**Calculated mean nearest-neighbour distance, density of states near the Fermi level and Fermi velocity of crystals that contain cadmium**

In this example we computed the mean nearest-neighbour distance, density of states near the Fermi level and Fermi velocity of 6 crystals that contain cadmium. Every calculation used vdW-DF-cx and was run in Quantum ESPRESSO.

| crystal | structure | mean nearest-neighbour distance (Å) | DOS within 0.2 eV of the Fermi level (states/eV per atom) | mean Fermi velocity (×10⁵ m/s) |
|---|---|---|---|---|
| MgCdAg2 | Heusler | 2.859 | 0.26 | 13.792 |
| CdO | CsCl type | 2.502 | 0.30 | 1.580 |
| LiCdAg2 | Heusler | 2.809 | 0.29 | 12.108 |
| InCd2Ag | F-43m | 3.005 | 0.37 | 12.788 |
| CdO | rock salt | 2.354 | 0.24 | 2.357 |
| CdAg2Au | Heusler | 2.833 | 0.27 | 13.645 |

Next we compared the Fermi velocity with the mean nearest-neighbour distance. Crystals with a higher Fermi velocity mostly had a larger mean nearest-neighbour distance as well, though not in every case. Not all crystals followed this. Compared with InCd2Ag, MgCdAg2 had a higher Fermi velocity, 13.792 ×10⁵ m/s against 12.788 ×10⁵ m/s, and still a smaller mean nearest-neighbour distance, 2.859 Å against 3.005 Å. The largest mean nearest-neighbour distance in the table belonged to InCd2Ag, with 3.005 Å, and the smallest to CdO (rock salt), with 2.354 Å.